Each row of the table is one of 6 crystals that contain indium. The columns hold band gap, refractive index at 193 nm and reflectance at 589 nm, and these were computed in VASP with TM. Before these calculations, each structure had been relaxed with r2SCAN.

| crystal | band gap (eV) | refractive index at 193 nm | reflectance at 589 nm (%) |
|---|---|---|---|
| In3Fe (P4_2/mnm) | 0.235 | 0.5 | 54.1 |
| In6FeOs (Pmn2_1) | 0.281 | 0.7 | 50.8 |
| In12FeOs3 (Amm2) | 0.284 | 0.8 | 48.7 |
| In3Os (P4_2/mnm) | 0.392 | 0.9 | 46.3 |
| VInO3 (R3c) | 0.000 | 2.1 | 17.8 |
| In2O3 (R-3c) | 1.259 | 2.1 | 16.7 |

The reflectance at 589 nm and the refractive index at 193 nm tend to move in opposite directions. A crystal with a higher reflectance at 589 nm usually has a lower refractive index at 193 nm. For the refractive index at 193 nm, a mean of 0.7 holds for the 3 crystals that contain iron, and a mean of 1.7 for the others.